Films that contain sodium and their computed minimum direct gap, electron affinity and ionisation energy

I calculated the minimum direct gap, electron affinity and ionisation energy of 10 films that contain sodium with LDA, using Quantum ESPRESSO, and put the results in the table below. The crystal structures come from a prior PBEsol relaxation.

```
crystal          crystal structure                    film  minimum direct gap (eV)  electron affinity (eV)  ionisation energy (eV)
NaAsF6(001)                      –   8 Å, F at the surface                     5.07                     5.1                    10.2
NaSbTeSe(11-20)                R3m                  10.6 Å                     0.80                     4.1                     4.8
NaAsBrF5(001)                    –  8 Å, Br at the surface                     2.75                     4.8                     7.6
NaBr(001)                rock salt                  11.9 Å                     4.02                     2.6                     6.6
NaYSO(11-20)                  P3m1                   8.5 Å                     2.90                     2.4                     5.1
Na3Sb(0001)               P6_3/mmc                  14.2 Å                     0.48                     2.5                     3.0
NaHO(010)                   P2_1/m                  10.1 Å                     2.69                     1.7                     4.3
NaSi2N3(110)                Cmc2_1                   4.8 Å                     3.14                     1.7                     4.5
Na2O(111)             antifluorite                  19.2 Å                     1.72                     1.7                     3.4
NaGaTe2(101)                I4/mcm                  15.5 Å                     0.71                     4.5                     5.0
```

The minimum direct gap ranges from 0.48 eV for Na3Sb(0001) up to 5.07 eV for NaAsF6(001). As a rough trend, the entries with a larger minimum direct gap also have a higher ionisation energy. I'd point to NaHO(010) and NaGaTe2(101) as one exception. The minimum direct gap is 2.69 eV for NaHO(010) and 0.71 eV for NaGaTe2(101), while the ionisation energy is 4.3 eV for NaHO(010) and 5.0 eV for NaGaTe2(101), so the ionisation energy of NaHO(010) is lower despite its larger minimum direct gap.